## A table of maximum shift of a host atom, maximum atomic spin moment, gap between filled and empty levels and defect formation energy for point defects in crystals that contain tin

In this example we computed the maximum shift of a host atom, maximum atomic spin moment, gap between filled and empty levels and defect formation energy of 6 point defects in crystals that contain tin. Every calculation used PBE and was run in VASP.

```
crystal     crystal structure                                      defect  max. shift of a host atom (Å)  max. spin moment of an atom (μB)  gap between filled and empty levels (eV)  defect formation energy (eV)
SnO2                    I-42d                Sn vacancy, cell of 23 atoms                            0.7                              0.81                                       1.0                         6.503
MnSnO3                    R-3           Mn interstitial, cell of 41 atoms                            0.7                              4.41                                       0.0                         2.898
GeSnO4                 Pmn2_1                Ge vacancy, cell of 23 atoms                            0.3                              0.61                                       0.0                        10.814
Sr2ZrSnO6                I4/m         Sr-on-Zr antisite, cell of 40 atoms                            0.3                              0.22                                       0.0                         8.434
Zn2HgSn3P6              P-4m2  Sn vacancy (site 2 of 2), cell of 23 atoms                            0.2                              0.00                                       0.0                         4.285
GeSn3O8                  Cmmm  Sn vacancy (site 1 of 2), cell of 23 atoms                            0.1                              0.60                                       0.0                        10.898
```

When we sorted the crystals by maximum atomic spin moment, the maximum shift of a host atom mostly rose along with it: where the maximum atomic spin moment was larger, the maximum shift of a host atom was usually larger too. The trend did not hold for every pair. The Sn vacancy in GeSn3O8 had the larger maximum atomic spin moment (0.60 μB against 0.22 μB), yet its maximum shift of a host atom (0.1 Å) was smaller than that of the Sr-on-Zr antisite in Sr2ZrSnO6 (0.3 Å). The defects we considered were neutral. Their energies referred to atoms exchanged with the pure elements.